**Values of band gaps for crystals that contain phosphorus**

We calculated band gaps for 14 crystals that contain phosphorus. The method was HSE06@PBE and the program was GPAW 26.7.0. The results are collected in the table below. These results rest on structures relaxed with r2SCAN, which is another method than the one used here. Keep in mind that the mean atomic mass is fixed by the formula. It is not an outcome of the calculations.

| crystal | mean atomic mass (u) | band gap (eV) |
|---|---|---|
| Al2InP3 (Imm2) | 44 | 2.22 |
| Al5GaAs2P4 (Cm) | 40 | 2.28 |
| BPO4 (P3_121) | 18 | 9.42 |
| Cd2P3I (C2/c) | 74 | 1.71 |
| AlIn2AsP2 (P3m1) | 66 | 1.33 |
| P2O5 (Fdd2) | 20 | 7.85 |
| Al6AsP5 (Cm) | 33 | 2.23 |
| Zn2PI (P3m1) | 72 | 1.75 |
| AlInSbP (R3m) | 74 | 0.73 |
| SrCaZn4P4 (C2/m) | 51 | 1.56 |
| GaAlP2 (R3m) | 40 | 2.27 |
| AlInAsP (Pm) | 62 | 1.69 |
| CdP2 (Pna2_1) | 58 | 2.09 |
| AlPO4 (I-4) | 20 | 7.66 |

Sorting the rows by mean atomic mass reveals a pattern. Crystals whose mean atomic mass is higher tend to have a band gap that is smaller, though not in every case. The tendency does not hold everywhere. Take Zn2PI and SrCaZn4P4. The mean atomic mass of Zn2PI is 72 u and that of SrCaZn4P4 is 51 u, so Zn2PI has the higher mean atomic mass. Even so, the band gap of Zn2PI is larger than that of SrCaZn4P4, 1.75 eV compared with 1.56 eV. Of the crystals in the table, 3 contain oxygen. These have a mean band gap of 8.31 eV. The other crystals have a mean of 1.81 eV.